For 11 films that contain oxygen, the electron affinity and ionisation energy were calculated with PBE in CP2K 2026.2, and the results are collected below. The geometries were taken from an earlier relaxation with PBEsol, a method different from the one used here.

| crystal | crystal structure | film | electron affinity (eV) | ionisation energy (eV) |
|---|---|---|---|---|
| GeSnO4(100) | Cmmm | 6.5 Å | 7.35 | 8.4 |
| SnO2(0001) | P3_221 | 8.3 Å | 5.42 | 7.3 |
| Mg2Pt3O8(0001) | R-3m | 9.7 Å | 5.21 | 7.0 |
| HfSnO4(010) | P2_1/m | 3.4 Å | 4.97 | 7.9 |
| LaNbSi2O8(100) | I-4m2 | 6.9 Å | 4.77 | 7.3 |
| Bi2Se2O(100) | P4/nmm | 6.1 Å | 4.77 | 4.8 |
| Al2O3(001) | C2/m | 21.9 Å | 3.94 | 6.8 |
| Y2TeO6(10-11) | R-3 | 9.8 Å | 3.12 | 5.9 |
| NaCoO2(11-20) | R-3m | 8.7 Å | 3.11 | 3.1 |
| LaSbO4(010) | Pbcn | 6.5 Å | 2.62 | 5.2 |
| ZrHfO4(100) | Pmmn | 7.1 Å | 2.42 | 6.0 |

The ionisation energy ranges from 3.1 eV for NaCoO2(11-20) up to 8.4 eV for GeSnO4(100). On the whole, the ionisation energy is higher where the electron affinity is larger, although the rule is not strict. Not every pair fits, however. Compared with ZrHfO4(100), Bi2Se2O(100) has the larger electron affinity, 4.77 eV against 2.42 eV, and still its ionisation energy of 4.8 eV is lower than the 6.0 eV of ZrHfO4(100). Y2TeO6(10-11) and NaCoO2(11-20) have nearly the same electron affinity, 3.12 eV and 3.11 eV, but clearly different ionisation energies, 5.9 eV and 3.1 eV. The 3 crystals that contain tin have a mean ionisation energy of 7.9 eV, against 5.8 eV for the others.